Notes on band gap, mean nearest-neighbour distance and density of crystals of space group P-4m2

I used SIESTA with optB88-vdW to calculate the band gap, mean nearest-neighbour distance and density of the 11 crystals of space group P-4m2 in this table.

| crystal | band gap (eV) | mean nearest-neighbour distance (Å) | density (g/cm³) |
|---|---|---|---|
| HfSnO4 | 1.452 | 2.07 | 8.5 |
| NbInO4 | 1.900 | 2.05 | 6.5 |
| InCuSe2 | 0.000 | 2.53 | 5.3 |
| NbGaO4 | 2.188 | 1.95 | 5.9 |
| Ga2PN | 0.000 | 2.14 | 4.7 |
| SiSnC2 | 1.216 | 2.01 | 5.3 |
| ZnCdTe2 | 0.766 | 2.72 | 5.6 |
| NbAlO4 | 2.092 | 1.92 | 5.0 |
| Mn3SnN | 0.000 | 2.14 | 8.0 |
| CdCoSe2 | 0.000 | 2.64 | 5.7 |
| ZnCoSe2 | 0.000 | 2.51 | 5.3 |

Going down the group in the series NbAlO4 2.092 eV, NbGaO4 2.188 eV, NbInO4 1.900 eV, the band gap neither rises nor falls all the way. On the whole, the band gap is smaller where the mean nearest-neighbour distance is larger. One pair that does not fit is ZnCdTe2 (mean nearest-neighbour distance 2.72 Å, band gap 0.766 eV) and Ga2PN (mean nearest-neighbour distance 2.14 Å, band gap 0.000 eV). The mean nearest-neighbour distance of ZnCdTe2 is larger, and still its band gap is larger. The 3 crystals that contain niobium have a mean band gap of 2.060 eV, the others one of 0.429 eV.